Calculations with PBE+D3(BJ) in the unnamed code were performed for 11 crystals of three elements, and the resulting elastic constant C12, elastic constant C33 and elastic constant C13 are collected in the table below.

```
crystal	structure	C12 (GPa)	C33 (GPa)	C13 (GPa)
ScNbSe4	P-6m2	78	48.64	22
Zn2NCl	R3m	65	52.09	14
NbReS4	P-6m2	63	77.63	-8
GeSeS	P-3m1	49	33.48	15
LiTi3S6	P-3m1	33	77.27	15
GaInS2	P6_3mc	26	38.60	11
In2SeS	P3m1	23	34.85	13
NaBiSe2	R-3m	23	53.26	26
La4Te3S3	R3m	23	35.14	20
ZrTiSe4	P-3m1	22	55.05	13
Re2SeS3	P3m1	14	73.41	34
```

The lowest elastic constant C12 is obtained for Re2SeS3, with 14 GPa, and the highest for ScNbSe4, with 78 GPa. Within this table, the elastic constant C13 gives no clear indication of the elastic constant C12.